### Lattice parameter b and lattice parameter a across crystals of space group P2/m that contain carbon

The numbers below are calculated, not measured. They give lattice parameter b and lattice parameter a for 9 crystals of space group P2/m that contain carbon, from PET-OMat-S runs in UPET.

```
crystal    b (Å)   a (Å)
VWCN        2.88  4.9643
CrMoSe2C2   3.07  5.0971
HfTi2MoC4   3.12  5.3962
TaNbC       3.13  4.9917
TaNbW2C4    3.14  5.4003
Hf2TiC3     3.23  5.5762
SrNb2C2     3.23  5.0151
ZrHf2C2N    3.28  5.6727
ZrHf2C3     3.30  5.7160
```

Crystals with a larger lattice parameter a mostly have a larger lattice parameter b as well. It's a tendency, not a rule. TaNbC and CrMoSe2C2 are a counterexample. With 5.0971 Å against 4.9917 Å, CrMoSe2C2 has the larger lattice parameter a. But its lattice parameter b is smaller: 3.07 Å, against 3.13 Å for TaNbC. The mean lattice parameter a is 5.5903 Å for the 4 crystals that contain hafnium. For all others it is 5.0937 Å.